Films that contain nickel: surface energy, mean nearest-neighbour distance and work function

This table covers 10 films that contain nickel. For each crystal it gives surface energy, mean nearest-neighbour distance and work function. The values come from PBE calculations run in VASP 6.6.1.

```
crystal           crystal structure    film  surface energy (J/m²)  mean nearest-neighbour distance (Å)  work function (eV)
CoNiSi2(100)                 Pmn2_1   6.3 Å                   1.99                                2.228                 4.7
NiGe(010)                      Pnma   7.0 Å                   1.40                                2.347                 4.6
Ni3Se4(110)                    C2/m  10.4 Å                   0.36                                2.352                 5.1
Al3Ni(010)                     Pnma   7.4 Å                   1.56                                2.393                 3.7
Ni4W(001)                      I4/m   3.6 Å                   2.62                                2.401                 5.0
Al3NiPt(11-20)                 P3m1   8.3 Å                   1.49                                2.469                 4.7
Ti3NiPt2Ge3(100)              I-4m2   8.3 Å                   1.93                                2.471                 4.1
AlNiCu(100)                    Imm2   6.8 Å                   1.84                                2.472                 4.3
NiCu2(010)                     Immm   5.4 Å                   1.77                                2.508                 4.8
NiAuSb2(11-20)                P-3m1   8.4 Å                   0.58                                2.595                 4.6
```

In this table, the surface energy and the work function show no clear relation. Of all crystals in the table, Ni4W(001) has the highest surface energy, with 2.62 J/m². Ni3Se4(110) has the lowest, with 0.36 J/m².